The table below lists the mean nearest-neighbour distance and effective hole mass of 16 crystals that contain tin, all calculated with PBEsol in GPAW 26.7.0.

| crystal | structure | mean nearest-neighbour distance (Å) | hole mass (mₑ) |
|---|---|---|---|
| Cs2SnPbI6 | P4/mmm | 3.3332 | 0.050 |
| Si3Ge5Sn2 | C2 | 2.4517 | 0.099 |
| GeSnS2 | Pm | 2.4979 | 0.239 |
| BaSnTe2 | R-3m | 3.2679 | 0.312 |
| SiGeSn2O6 | R3 | 1.8771 | 0.490 |
| Hf4Ni4Ge3Sn | P-43m | 2.5238 | 0.531 |
| ZrTiSnPbO6 | Imm2 | 2.0202 | 0.547 |
| SnO2 | Pccn | 1.9483 | 0.960 |
| Ba2TiSnO6 | P4/mmm | 2.1644 | 1.112 |
| HfGe4SnO8 | P2/m | 2.0002 | 1.235 |
| SiGe2SnO8 | Immm | 1.8550 | 1.322 |
| TiGe2SnO6 | P4/mmm | 2.0857 | 1.333 |
| HfSiGeSnO8 | Pmmm | 1.9280 | 1.890 |
| SnO2 | Pa-3 | 2.0842 | 2.267 |
| ZrHfSiSnO8 | Pmmm | 1.9672 | 2.274 |
| Si2GeSnO8 | P3 | 1.6642 | 2.507 |

In this set, Si2GeSnO8 has the largest effective hole mass, 2.507 mₑ, and Cs2SnPbI6 the smallest, 0.050 mₑ. On the whole, mean nearest-neighbour distance and effective hole mass move in opposite directions here. Where the mean nearest-neighbour distance is larger, the effective hole mass is usually smaller. Compare TiGe2SnO6 with SiGeSn2O6. Although TiGe2SnO6 has the larger mean nearest-neighbour distance, 2.0857 Å against 1.8771 Å, its effective hole mass of 1.333 mₑ is larger than that of SiGeSn2O6, 0.490 mₑ.